**A survey of minimum direct gap, lattice parameter c, mean nearest-neighbour distance and transverse speed of sound in crystals of space group R-3**

Here we compare 6 crystals of space group R-3 in terms of their minimum direct gap, lattice parameter c, mean nearest-neighbour distance and transverse speed of sound. The values were computed with AM05, using SIESTA 5.4.2.

| crystal | minimum direct gap (eV) | c (Å) | mean nearest-neighbour distance (Å) | transverse speed of sound (km/s) |
|---|---|---|---|---|
| Li2TaSbO6 | 3.1 | 13.78 | 1.984 | 3.925 |
| CaSnO3 | 3.1 | 15.31 | 2.128 | 3.326 |
| TaAg2SbO6 | 1.4 | 13.70 | 2.065 | 2.885 |
| BaSnO3 | 2.9 | 17.22 | 2.205 | 2.454 |
| LiBiF6 | 2.2 | 14.28 | 2.037 | 1.944 |
| LiBiCl6 | 0.2 | 17.16 | 2.562 | 1.366 |

Of the crystals in the table, Li2TaSbO6 has the highest transverse speed of sound, at 3.925 km/s, and LiBiCl6 the lowest, at 1.366 km/s. There is a general tendency for the transverse speed of sound to be higher where the minimum direct gap is larger. A counterexample is provided by BaSnO3 and TaAg2SbO6. With a minimum direct gap of 2.9 eV, BaSnO3 lies above TaAg2SbO6 at 1.4 eV, but its transverse speed of sound, at 2.454 km/s, is lower than the 2.885 km/s found for TaAg2SbO6.